The following 9 crystals of space group C2/m that contain oxygen were calculated with PBEsol in Quantum ESPRESSO 7.5, and the table gives their mean nearest-neighbour distance and maximum atomic spin moment.

```
crystal	mean nearest-neighbour distance (Å)	max. spin moment of an atom (μB)
V2NiO6	1.7229	1.4
V2Mn2O7	1.7974	3.7
MnCuO2	1.8473	3.2
Nb2CoO6	1.8650	2.4
Ti3VO8	1.9190	0.7
Zr2TiTaO8	2.0100	0.5
Zr2TiNbO8	2.0186	0.2
NaVO2	2.0875	1.2
Sr2NbRuO6	2.0971	0.6
```

The maximum atomic spin moment and the mean nearest-neighbour distance broadly move in opposite directions: a larger maximum atomic spin moment usually comes with a smaller mean nearest-neighbour distance. MnCuO2 and V2NiO6 do not follow this tendency. MnCuO2 has the larger maximum atomic spin moment (3.2 μB against 1.4 μB), but its mean nearest-neighbour distance (1.8473 Å) is larger than that of V2NiO6 (1.7229 Å). Of the crystals listed, Sr2NbRuO6 has the largest mean nearest-neighbour distance, at 2.0971 Å, and V2NiO6 the smallest, at 1.7229 Å. These calculations do not establish whether all of these crystals can be made. Some exist only on paper.